Please find below the density of states near the Fermi level and longitudinal speed of sound of 8 crystals of the WC type, which I calculated with r2SCAN in VASP 6.6.1.

```
crystal  DOS within 0.2 eV of the Fermi level (states/eV per atom)  longitudinal speed of sound (km/s)
VSe                                                           0.86                               6.285
VN                                                            0.12                              10.714
MoN                                                           0.54                               8.225
CdAu                                                          0.29                               2.848
WN                                                            0.49                               6.417
NbN                                                           0.08                               8.813
ZrSe                                                          0.09                               5.729
TaN                                                           0.03                               6.851
```

The longitudinal speed of sound does not follow the density of states near the Fermi level in any clear way here. In the series VN 0.12 states/eV per atom, NbN 0.08 states/eV per atom, TaN 0.03 states/eV per atom, where only one element changes down a group of the periodic table, the density of states near the Fermi level falls at each step.